### The mean nearest-neighbour distance and band gap of crystals that contain oxygen

Using the unnamed code and r2SCAN+rVV10, I worked out the mean nearest-neighbour distance and band gap of 13 crystals that contain oxygen. The results are gathered in the table. Calculations like these cannot tell us whether all of these crystals can actually be made, and some of them exist only on paper.

| crystal | mean nearest-neighbour distance (Å) | band gap (eV) |
|---|---|---|
| LiTaO3 (R3c) | 1.932 | 4.4 |
| SrMoO4 (I4_1/a) | 1.905 | 4.1 |
| ZrGePb2O6 (Amm2) | 1.977 | 3.0 |
| MgO (P4/nmm) | 1.979 | 2.2 |
| MgZn4O5 (I-4m2) | 1.964 | 1.5 |
| HfMoO5 (Pm) | 1.874 | 1.0 |
| Zn5CdO6 (P3m1) | 1.974 | 0.5 |
| Li12Mn4SO11 (Amm2) | 1.893 | 0.4 |
| HfZnGe2O5 (P3m1) | 2.007 | 0.3 |
| InAuO2 (P6_3/mmc) | 2.077 | 0.3 |
| IrRuO4 (I4_1md) | 1.942 | 0.0 |
| Ir3SiO8 (Immm) | 1.852 | 0.0 |
| CO2 (fluorite) | 1.926 | 0.0 |

Knowing the mean nearest-neighbour distance of a crystal in this table does not help much in guessing its band gap. Nearly equal mean nearest-neighbour distances need not mean similar band gaps. LiTaO3 has 1.932 Å and 4.4 eV, CO2 has 1.926 Å and 0.0 eV. If I sort the table by mean nearest-neighbour distance, InAuO2 comes out on top at 2.077 Å and Ir3SiO8 at the bottom at 1.852 Å.